## Computed ionisation energy, minimum direct gap and surface energy relative to the bulk and H2 for films that contain germanium

The table that follows gathers 10 films that contain germanium together with their ionisation energy, minimum direct gap and surface energy relative to the bulk and H2. The values are not measured but calculated, with PBEsol as implemented in GPAW 26.7.0.

```
crystal          crystal structure              film  ionisation energy (eV)  minimum direct gap (eV)  surface energy against bulk and H2 (J/m²)
Si2Ge3Sn(11-20)               P3m1   4.1 Å, H-capped                    4.96                     1.99                                      0.250
Si3Ge(11-20)                  P3m1   7.7 Å, H-capped                    4.82                     1.99                                      0.223
SiGe(0001)                    R-3m   6.4 Å, H-capped                    4.76                     1.40                                      0.295
Ge2Sn(11-20)                 P-3m1   6.3 Å, H-capped                    4.63                     1.38                                      0.373
Si4GeSn(010)                  Imm2   6.0 Å, H-capped                    4.56                     1.01                                      0.224
Ge5Sn(010)                    Imm2   6.2 Å, H-capped                    4.33                     0.98                                      0.371
Si3GeSn2(11-20)               P3m1   8.2 Å, H-capped                    4.52                     0.95                                      0.068
SiGeSn2(11-20)                 R3m   8.5 Å, H-capped                    4.51                     0.91                                      0.162
GeSn(100)                     Pmma  10.8 Å, H-capped                    4.36                     0.54                                      0.344
SiGe3Sn2(100)                 Imm2   8.3 Å, H-capped                    4.39                     0.43                                      0.338
```

The ionisation energy ranges from 4.33 eV for Ge5Sn(010) to 4.96 eV for Si2Ge3Sn(11-20). By and large, ionisation energy and minimum direct gap move in the same direction in this table. Consider SiGeSn2(11-20) and Ge5Sn(010). The ionisation energy is 4.51 eV for SiGeSn2(11-20) and 4.33 eV for Ge5Sn(010), so SiGeSn2(11-20) has the higher ionisation energy. Its minimum direct gap, however, is smaller: 0.91 eV, as against 0.98 eV. Averaged over the 7 crystals that contain silicon, the ionisation energy is 4.65 eV. For the remaining crystals the mean is 4.44 eV.